In this table you will find 15 crystals that contain sulfur. I computed their band gaps with HSE06, running VASP 6.6.1. For the structures I relied on a prior relaxation with r2SCAN, a separate method from the one behind these numbers. The column with the mean atomic mass needs no calculation, since the formula already fixes it.

\begin{tabular}{lrr}
\hline
crystal & mean atomic mass (u) & band gap (eV) \\
\hline
ZnHg3SeS3 (Pm) & 105.3 & 0.87 \\
Ba5Se4S (Immm) & 103.5 & 2.89 \\
Cd2TeS (P4/mmm) & 96.1 & 0.00 \\
Ge3Sb2Te3Se2S (Cm) & 94.0 & 0.64 \\
CdAg2SnS4 (Ama2) & 71.9 & 1.11 \\
WS3 (P6/mmm) & 70.0 & 0.00 \\
NbS (NiAs type) & 62.5 & 0.00 \\
ZnAlSbS (R3m) & 61.5 & 0.65 \\
La2TiS2N2 (P-6m2) & 59.7 & 0.39 \\
HfTiMo2S8 (C2/m) & 56.2 & 0.00 \\
LiTaCu2S4 (P-42m) & 55.4 & 2.91 \\
Al2TeS (Fmmm) & 53.4 & 0.00 \\
MoS2 (rutile) & 53.4 & 0.00 \\
Cu2S (P4\_32\_12) & 53.1 & 1.79 \\
CuS (R3m) & 47.8 & 0.00 \\
\hline
\end{tabular}

If there is a connection between band gap and mean atomic mass in these crystals, the table does not show it clearly. For Ba5Se4S and LiTaCu2S4 the band gap is nearly the same, 2.89 eV and 2.91 eV, whereas the mean atomic mass is clearly different, 103.5 u and 55.4 u. The mean band gap is 1.57 eV for the 3 crystals that contain copper and 0.55 eV for all others.